Maximum zone-centre phonon frequency without LO shift and mean nearest-neighbour distance of crystals of two elements

17 crystals of two elements were calculated with vdW-DF-cx in SIESTA 5.4.2. The table gives their maximum zone-centre phonon frequency without LO shift and mean nearest-neighbour distance.

```
crystal,structure,"max. phonon at Γ, no LO shift (cm⁻¹)",mean nearest-neighbour distance (Å)
ZrN,rock salt,497.3,2.286
NiSe2,CdI2 type,274.3,2.415
GaAs,zinc blende,262.1,2.485
AuBr,P4_2/ncm,240.6,2.527
AgF,CsCl type,194.5,2.562
Zr2Ni,I4/mcm,212.7,2.683
Sb2S3,R-3m,289.1,2.744
TaMo,CsCl type,226.2,2.775
Mg2Ge,antifluorite,264.8,2.785
NaPt2,cubic Laves,241.4,2.811
HfTe2,CdI2 type,182.5,2.883
Au5Sn,R32,157.3,2.912
HfHg2,cubic Laves,250.1,2.951
CsF,CsCl type,104.5,3.077
YI,P-3m1,205.2,3.101
MgIn3,Cu3Au type,162.7,3.264
NaPb3,Cu3Au type,142.3,3.462
```

The mean nearest-neighbour distance is largest for NaPb3 at 3.462 Å and smallest for ZrN at 2.286 Å. Crystals with a higher maximum zone-centre phonon frequency without LO shift mostly have a smaller mean nearest-neighbour distance. Compare HfHg2 with AgF: maximum zone-centre phonon frequency without LO shift 250.1 cm⁻¹ and 194.5 cm⁻¹, mean nearest-neighbour distance 2.951 Å and 2.562 Å. Here the higher maximum zone-centre phonon frequency without LO shift comes with the larger mean nearest-neighbour distance.